Crystals that contain cobalt: volumes per atom

Below are the volumes per atom of 10 crystals that contain cobalt. None of these numbers are measured. They come from PET-OMat-S calculations done in UPET 0.3.1. Keep in mind that the average atomic mass is simply worked out from the formula and involves no calculation of the crystal.

```
crystal       structure  volume per atom (Å³)  mean atomic mass (u)
CoNi2Pt2            R3m                  13.0                   113
Mn3Co2Ni4Pt3       P2/m                  12.7                    92
CoRu                 Cm                  12.3                    80
MnCoRu2            Imm2                  12.9                    79
LiScCo4Se8        F-43m                  19.8                    66
Co2Ni            I4/mmm                  10.8                    59
Fe7Co6Ni           P2/m                  11.5                    57
Al8CoCuPtRh        Cmmm                  16.6                    53
ScAl8Co4         I4/mmm                  13.9                    38
Li2NbCo3O8       P6_3mc                   9.6                    29
```

In this table there is no clear relation between the mean atomic mass and the volume per atom. Looking at the volume per atom, the range runs from 9.6 Å³ for Li2NbCo3O8 up to 19.8 Å³ for LiScCo4Se8.